### Computed mean nearest-neighbour distance and density: crystals that contain tin

SOGGA calculations in VASP give the mean nearest-neighbour distance and density shown below for 10 crystals that contain tin. The mean atomic mass is taken from the formula rather than computed.

| crystal | structure | mean nearest-neighbour distance (Å) | density (g/cm³) | mean atomic mass (u) |
|---|---|---|---|---|
| PtSn | NiAs type | 2.7203 | 13.2 | 156.90 |
| ScHfSn | P4/nmm | 2.9638 | 8.4 | 114.05 |
| ZnIn2SnSb4 | Pmm2 | 2.7154 | 5.7 | 112.60 |
| ZnIn2SnSb4 | I-42m | 2.6955 | 5.8 | 112.60 |
| ZnIn2SnSb4 | Amm2 | 2.7090 | 5.8 | 112.60 |
| Cu2HgSnSe4 | I-42m | 2.4407 | 6.6 | 95.28 |
| CoSn | NiAs type | 2.5546 | 9.1 | 88.82 |
| Cu2HgSnSe2S2 | Fmm2 | 2.3572 | 6.3 | 83.56 |
| Cu2ZnSnSe4 | I-4 | 2.4103 | 5.8 | 78.38 |
| TiMnCo4Sn2 | P4/nmm | 2.5632 | 9.1 | 71.99 |

The mean nearest-neighbour distance spans from 2.3572 Å for Cu2HgSnSe2S2 to 2.9638 Å for ScHfSn. Broadly, a crystal with a larger mean nearest-neighbour distance also has a higher mean atomic mass. One case against the tendency is TiMnCo4Sn2 versus Cu2HgSnSe4: mean nearest-neighbour distance 2.5632 Å against 2.4407 Å, but mean atomic mass 71.99 u against 95.28 u, so the mean atomic mass of TiMnCo4Sn2 is lower.